Computed values of maximum shift of a host atom, outward shift of the neighbours and defect formation energy for point defects in crystals that contain tantalum

The following table contains maximum shift of a host atom, outward shift of the neighbours and defect formation energy for 9 point defects in crystals that contain tantalum. The values were calculated with SevenNet 0.13.0 at the SevenNet-l3i5 level.

\begin{tabular}{lrrrrr}
\hline
crystal & crystal structure & defect & max. shift of a host atom (Å) & mean outward shift of neighbours (Å) & defect formation energy (eV) \\
\hline
ScTaC2 & R-3m & Ta-on-Sc antisite, cell of 28 atoms & 0.07 & -0.069 & -0.120 \\
ScTaFeCo & P4mm & Co-on-Ta antisite, cell of 32 atoms & 0.11 & -0.061 & 1.177 \\
TaW3Si7Ge & Cm & Si vacancy (site 6 of 7), cell of 35 atoms & 0.14 & -0.031 & 1.536 \\
TiTaAlC & P-3m1 & C vacancy (next to 6 Ta), cell of 31 atoms & 0.04 & -0.027 & 1.935 \\
TaNb5As6 & P-6m2 & Nb vacancy (site 2 of 3), cell of 35 atoms & 0.07 & -0.067 & 2.173 \\
TaNO & P2\_1/c & N vacancy, cell of 23 atoms & 0.11 & -0.011 & 3.085 \\
TaNb5AsP5 & Cm & As-on-Nb antisite (site 5 of 5), cell of 36 atoms & 0.16 & 0.092 & 3.730 \\
BaSrTa2O6 & P4/mmm & O vacancy (site 3 of 3), cell of 29 atoms & 0.07 & -0.073 & 6.082 \\
Li3TaO4 & I-43m & O vacancy (next to 5 Li and 1 Ta), cell of 31 atoms & 0.24 & 0.112 & 6.622 \\
\hline
\end{tabular}

- Crystals with a larger outward shift of the neighbours tend to have a larger maximum shift of a host atom as well.
- This tendency is not followed by the C vacancy in TiTaAlC and the Ta-on-Sc antisite in ScTaC2. Although the C vacancy in TiTaAlC has the larger outward shift of the neighbours (−0.027 Å against −0.069 Å), its maximum shift of a host atom is smaller (0.04 Å against 0.07 Å).
- The largest maximum shift of a host atom in the table is found for the O vacancy in Li3TaO4 (0.24 Å), the smallest for the C vacancy in TiTaAlC (0.04 Å).

All defects are neutral. Their energies are given for atoms exchanged with the pure elements.